### Crystals that contain copper: Fermi velocity and density

Each row is one of 13 crystals that contain copper, and the columns give its Fermi velocity and density as calculated with WC using SIESTA.

```
crystal    structure  mean Fermi velocity (×10⁵ m/s)  density (g/cm³)
Cu2AuSn      Heusler                            11.4           11.851
AlCuAgPd       F-43m                            11.0            8.909
AlCu       CsCl type                             9.1            5.809
CuAuSn2        P-3m1                            11.5            9.988
InCu            R-3m                            11.9            8.451
CuAuO2          R-3m                             3.3            8.689
NiCu3         I4/mmm                             5.5            9.424
NiCuRu2         Pmmm                             3.4           10.937
CuSbTe2         R-3m                             8.4            7.341
ZnCuS2          C2/m                             5.6            4.973
LaInCu2      Heusler                             5.4            8.197
Cu3Au     Cu3Au type                             8.9           12.518
CuPtSb2        P-3m1                             7.8           10.312
```

The density ranges from 4.973 g/cm³ for ZnCuS2 up to 12.518 g/cm³ for Cu3Au. Sorting by Fermi velocity does not sort the crystals by density in any clear way, so the two seem unrelated in this table. Compare NiCu3 and ZnCuS2: the Fermi velocity is almost equal (5.5 ×10⁵ m/s against 5.6 ×10⁵ m/s), while the density is 9.424 g/cm³ against 4.973 g/cm³.